**Properties of crystals of space group R3m: density and mean nearest-neighbour distance**

Listed here are 19 crystals of space group R3m with their density and mean nearest-neighbour distance. The values were calculated with MACE-MPA-0, using MACE 0.3.16. The column of mean atomic mass is fixed by the formula of each crystal and is not a computed result.

```json
[
  {"crystal": "LuTlTeSe", "density (g/cm³)": 7.7, "mean nearest-neighbour distance (Å)": 3.0423, "mean atomic mass (u)": 146.5},
  {"crystal": "GePb", "density (g/cm³)": 7.2, "mean nearest-neighbour distance (Å)": 2.6696, "mean atomic mass (u)": 139.9},
  {"crystal": "In5Sb2AsP2", "density (g/cm³)": 5.1, "mean nearest-neighbour distance (Å)": 2.6598, "mean atomic mass (u)": 95.4},
  {"crystal": "Mn2Hg2SeS3", "density (g/cm³)": 5.6, "mean nearest-neighbour distance (Å)": 2.4829, "mean atomic mass (u)": 85.8},
  {"crystal": "GaSbAs2", "density (g/cm³)": 4.9, "mean nearest-neighbour distance (Å)": 2.5755, "mean atomic mass (u)": 85.3},
  {"crystal": "CrAuS2", "density (g/cm³)": 7.0, "mean nearest-neighbour distance (Å)": 2.4090, "mean atomic mass (u)": 78.3},
  {"crystal": "TaNbVC2", "density (g/cm³)": 9.6, "mean nearest-neighbour distance (Å)": 2.1379, "mean atomic mass (u)": 69.8},
  {"crystal": "Ga7BiAs3N3", "density (g/cm³)": 5.8, "mean nearest-neighbour distance (Å)": 2.1925, "mean atomic mass (u)": 68.8},
  {"crystal": "Ga5As3P2", "density (g/cm³)": 4.7, "mean nearest-neighbour distance (Å)": 2.4277, "mean atomic mass (u)": 63.5},
  {"crystal": "RbTaO3", "density (g/cm³)": 7.6, "mean nearest-neighbour distance (Å)": 2.1229, "mean atomic mass (u)": 62.9},
  {"crystal": "BiFeO3", "density (g/cm³)": 7.6, "mean nearest-neighbour distance (Å)": 2.0124, "mean atomic mass (u)": 62.6},
  {"crystal": "Si2GeSn", "density (g/cm³)": 4.2, "mean nearest-neighbour distance (Å)": 2.4604, "mean atomic mass (u)": 61.9},
  {"crystal": "Si3GeSn", "density (g/cm³)": 3.9, "mean nearest-neighbour distance (Å)": 2.4302, "mean atomic mass (u)": 55.1},
  {"crystal": "Mg2SbCl", "density (g/cm³)": 3.2, "mean nearest-neighbour distance (Å)": 2.6281, "mean atomic mass (u)": 51.5},
  {"crystal": "MgSnCS", "density (g/cm³)": 3.7, "mean nearest-neighbour distance (Å)": 2.2327, "mean atomic mass (u)": 46.8},
  {"crystal": "Al3In2P5", "density (g/cm³)": 3.4, "mean nearest-neighbour distance (Å)": 2.4286, "mean atomic mass (u)": 46.5},
  {"crystal": "AlAsO3", "density (g/cm³)": 4.2, "mean nearest-neighbour distance (Å)": 1.8484, "mean atomic mass (u)": 30.0},
  {"crystal": "MgCo4O8", "density (g/cm³)": 4.7, "mean nearest-neighbour distance (Å)": 1.8928, "mean atomic mass (u)": 29.8},
  {"crystal": "Ti2Si3C5", "density (g/cm³)": 3.4, "mean nearest-neighbour distance (Å)": 1.9451, "mean atomic mass (u)": 24.0}
]
```

As a rule, though not without exceptions, the crystals whose mean atomic mass is higher also have the larger mean nearest-neighbour distance. Compared with Mg2SbCl, CrAuS2 has the higher mean atomic mass (78.3 u against 51.5 u) and yet the smaller mean nearest-neighbour distance (2.4090 Å against 2.6281 Å).

Another exception concerns TaNbVC2 and Si3GeSn. Of the two, TaNbVC2 has the higher mean atomic mass, 69.8 u as opposed to 55.1 u, whereas its mean nearest-neighbour distance is smaller: 2.1379 Å for TaNbVC2 and 2.4302 Å for Si3GeSn. No crystal in the table exceeds the mean nearest-neighbour distance of LuTlTeSe, which is 3.0423 Å, and none falls below that of AlAsO3, which is 1.8484 Å.